We ran PET-OMat-S+D3(BJ) in UPET on 8 crystals of three elements. What came out is the elastic constant C33, Poisson's ratio and density you see in the table.

\begin{tabular}{lrrr}
\hline
crystal & C33 (GPa) & Poisson's ratio & density (g/cm³) \\
\hline
Cd3Te2Se (P3m1) & 68 & 0.365 & 5.694 \\
LaLuO3 (P-6m2) & 322 & 0.360 & 6.097 \\
Ga3InAs4 (P-4m2) & 94 & 0.280 & 5.327 \\
Li2TiF6 (P4\_2/mnm) & 104 & 0.259 & 3.027 \\
CsZnP (P-6m2) & 60 & 0.259 & 4.552 \\
Sn3SeS5 (R3) & 13 & 0.254 & 4.740 \\
CsMgSb (P4/nmm) & 29 & 0.254 & 4.383 \\
GaInS2 (P3m1) & 43 & 0.247 & 4.353 \\
\hline
\end{tabular}

The Poisson's ratio runs from 0.247 for GaInS2 up to 0.365 for Cd3Te2Se. Put the density next to the Poisson's ratio. Mostly, when one goes up, so does the other. The trend isn't perfect. Compare Sn3SeS5 with Li2TiF6. Density: 4.740 g/cm³ and 3.027 g/cm³. Poisson's ratio: 0.254 and 0.259. So Sn3SeS5 has the higher density, but its Poisson's ratio is lower.